GPAW calculations with GLLB-SC supplied the effective hole mass and band gap of the 18 sheets that contain selenium tabulated below. The geometries used here come from an earlier relaxation with PBE+D3(BJ).

```
crystal            form  hole mass (mₑ)  band gap (eV)
W2Se3S     single layer           0.445            2.3
GaSe       single layer           2.799            3.3
Hf3SeS5        2 layers           0.278            1.8
ZrSeS          3 layers           0.270            1.1
MoSe2          2 layers           1.295            1.7
MoTeSe         3 layers           0.781            0.7
YInSe2S        3 layers           0.700            0.9
WMoSe4     single layer           0.538            2.1
Mo2TeSeS2      2 layers           1.495            0.6
HfSe2          3 layers           0.221            1.1
GaInSe2        4 layers           1.612            1.1
PtSnSeS3   single layer           0.567            2.1
ZrHfSe4    single layer           0.213            1.1
Mo2Se3S    single layer           0.634            2.2
W2SeS3     single layer           0.430            2.5
InSe           3 layers           1.598            1.6
InBiSe3        3 layers           0.642            1.1
Sn2SeS3    single layer           0.516            2.0
```

GaSe shows the largest effective hole mass in the table (2.799 mₑ), while ZrHfSe4 shows the smallest (0.213 mₑ). In this set, the band gap does not follow the effective hole mass in any recognizable way. Similar effective hole mass does not imply similar band gap: Mo2Se3S (0.634 mₑ, 2.2 eV) and InBiSe3 (0.642 mₑ, 1.1 eV) show this.